We now look at 6 crystals of space group I4/mmm that contain bismuth. Their longitudinal speed of sound and shear modulus, as given below, come from PBEsol calculations carried out in VASP 6.6.1. We should keep in mind that the mean atomic mass comes from the formula alone, not from the calculations.

<table>
<tr><th>crystal</th><th>mean atomic mass (u)</th><th>longitudinal speed of sound (km/s)</th><th>shear modulus (GPa)</th></tr>
<tr><td>PdBi2</td><td>174.8</td><td>2.78</td><td>19.9</td></tr>
<tr><td>La2Bi</td><td>162.3</td><td>3.36</td><td>30.1</td></tr>
<tr><td>Sr2Bi</td><td>128.1</td><td>3.09</td><td>19.7</td></tr>
<tr><td>Bi2TeO2</td><td>115.5</td><td>3.70</td><td>38.6</td></tr>
<tr><td>Sr5CaBi2N2</td><td>92.4</td><td>4.27</td><td>40.9</td></tr>
<tr><td>Ca4Bi2O</td><td>84.9</td><td>4.09</td><td>31.4</td></tr>
</table>

For the shear modulus, the two extremes are Sr5CaBi2N2, at 40.9 GPa, and Sr2Bi, at 19.7 GPa. Crystals with a higher shear modulus mostly have a higher longitudinal speed of sound as well, although this is a tendency rather than a strict rule. An exception appears with PdBi2 and Sr2Bi. The longitudinal speed of sound of PdBi2 is lower (2.78 km/s, against 3.09 km/s for Sr2Bi), even though PdBi2 has the higher shear modulus (19.9 GPa, against 19.7 GPa).